# Crystals of space group R3m compared by volume per atom, density and Fermi velocity

The table lists the volume per atom, density and Fermi velocity of 11 crystals of space group R3m, all calculated with PBE in VASP.

| crystal | volume per atom (Å³) | density (g/cm³) | mean Fermi velocity (×10⁵ m/s) |
|---|---|---|---|
| LiMoN2 | 9.7 | 5.58 | 2.95 |
| HfNbCN | 11.6 | 10.68 | 6.54 |
| Li2Cu | 14.4 | 2.98 | 8.28 |
| AlAuSeS | 18.9 | 7.36 | 4.41 |
| VGe2Sb | 20.4 | 6.48 | 2.39 |
| BaHfO2 | 20.5 | 7.04 | 1.93 |
| HgRuP2 | 21.2 | 7.13 | 3.75 |
| ZnCuSe2 | 22.2 | 5.36 | 4.21 |
| MgReAs2 | 24.3 | 6.16 | 2.48 |
| Hg2AsF | 26.8 | 7.67 | 4.58 |
| CuBiSe2 | 27.8 | 6.42 | 3.20 |

Among these crystals, Li2Cu has the lowest density, 2.98 g/cm³, and HfNbCN the highest, 10.68 g/cm³. For these crystals, there is no evident connection between the density and the Fermi velocity. Among the crystals, 3 contain copper. Their density averages 4.92 g/cm³, while that of the others averages 7.26 g/cm³.